# Minimum direct gaps calculated for crystals of space group P-4m2

For 8 crystals of space group P-4m2 we calculated the minimum direct gaps with PBEsol, using FLEUR. The results are collected in the table below. The geometries were taken from earlier relaxations performed with LDA. The mean atomic mass is not a calculated quantity but follows directly from the chemical formula.

\begin{tabular}{lrr}
\hline
crystal & mean atomic mass (u) & minimum direct gap (eV) \\
\hline
Al2BiSb & 96 & 0.7 \\
LuTaO4 & 70 & 2.7 \\
LaTaO4 & 64 & 2.4 \\
YTaO4 & 56 & 2.9 \\
ZrHfO4 & 56 & 4.3 \\
GaInN2 & 53 & 0.4 \\
ScTaO4 & 48 & 3.0 \\
YNbO4 & 41 & 2.1 \\
\hline
\end{tabular}

The largest minimum direct gap in the table is that of ZrHfO4 (4.3 eV), and the smallest is that of GaInN2 (0.4 eV). For the crystals in the table, the minimum direct gap and the mean atomic mass appear to be unrelated. The series ScTaO4 3.0 eV, YTaO4 2.9 eV, LaTaO4 2.4 eV differs only in one element, taken successively down a group, and the minimum direct gap falls monotonically along it.